For 10 crystals of three elements, the volume per atom and density given below were obtained from BEEF-vdW calculations performed in VASP 6.6.1. The column for mean atomic mass is derived from the formula and does not depend on the calculations.

```
crystal	structure	volume per atom (Å³)	mean atomic mass (u)	density (g/cm³)
CoSnO3	R-3	11.89	45.1	6.3
SrCu2O3	Cmmm	13.99	43.8	5.2
MgCd5S6	Cm	25.99	64.9	4.1
Al2SbAs	P-6m2	21.33	62.7	4.9
TiPtGe	half-Heusler	18.06	105.2	9.7
CuPd2Sn	Heusler	16.24	98.8	10.1
In2SbAs	P-6m2	27.51	106.6	6.4
Ti3NiS6	R-3	17.20	39.5	3.8
Zr2TeSe	Amm2	22.32	97.3	7.2
AlIn4Sb5	R3m	35.93	109.5	5.1
```

The smallest volume per atom in the table is that of CoSnO3 (11.89 Å³), and the largest volume per atom is that of AlIn4Sb5 (35.93 Å³). In most cases, the mean atomic mass is higher where the volume per atom is larger.

MgCd5S6 and TiPtGe run counter to this trend. The volume per atom is 25.99 Å³ for MgCd5S6 and 18.06 Å³ for TiPtGe, whereas the mean atomic mass is 64.9 u and 105.2 u, so that the mean atomic mass of MgCd5S6 is lower despite its larger volume per atom. Separating the 3 crystals that contain antimony from the others gives mean volume per atom values of 28.26 Å³ and 17.96 Å³, respectively.